The workflow computed formation energy, Young's modulus and longitudinal speed of sound for 19 crystals of two elements. It used MACE-MPA-0 as the method and MACE as the program. The results are collected in the following table.

| crystal | structure | formation energy (eV/atom) | Young's modulus (GPa) | longitudinal speed of sound (km/s) |
|---|---|---|---|---|
| NbSi2 | I4/mmm | -0.47 | 252.2 | 7.331 |
| NbMo | Cmmm | -0.08 | 206.8 | 6.135 |
| Co5Ru3 | P3m1 | 0.12 | 296.6 | 6.052 |
| MnNi5 | Cmmm | -0.07 | 234.6 | 5.969 |
| ScFe5 | P6/mmm | -0.06 | 196.7 | 5.906 |
| Si3Sn | P3m1 | 0.13 | 83.2 | 5.653 |
| Ti2In | P6_3/mmc | -0.14 | 148.7 | 5.544 |
| CoCu | C2/m | 0.15 | 183.7 | 5.302 |
| ThN | rock salt | -1.63 | 212.1 | 4.885 |
| Fe3As | Cu3Au type | 0.01 | 101.9 | 4.596 |
| CoPd5 | C2/m | 0.02 | 149.5 | 4.561 |
| NbCd3 | Cu3Au type | 0.15 | 136.0 | 4.356 |
| CdO | wurtzite | -1.14 | 51.5 | 4.299 |
| ZrPt8 | I4/mmm | -0.49 | 201.7 | 4.233 |
| PaSb2 | P4/nmm | -0.53 | 99.7 | 3.715 |
| NaSn3 | Cu3Au type | -0.11 | 36.7 | 3.185 |
| TaTe4 | P4/mcc | -0.31 | 60.3 | 3.037 |
| GaSn11 | Cm | 0.03 | 27.8 | 2.902 |
| LaPb3 | Cu3Au type | -0.45 | 51.9 | 2.708 |

Sorting by longitudinal speed of sound gives a rough picture of the Young's modulus. Crystals with a higher longitudinal speed of sound mostly also have a higher Young's modulus. Compare Si3Sn with ZrPt8. The longitudinal speed of sound is 5.653 km/s for Si3Sn and 4.233 km/s for ZrPt8, so it is higher for Si3Sn. The Young's modulus is 83.2 GPa for Si3Sn and 201.7 GPa for ZrPt8, which is lower for Si3Sn.

The highest longitudinal speed of sound in the table is that of NbSi2, 7.331 km/s. The lowest is that of LaPb3, 2.708 km/s. The 3 crystals that contain niobium have a mean longitudinal speed of sound of 5.941 km/s. The other crystals have a mean longitudinal speed of sound of 4.534 km/s.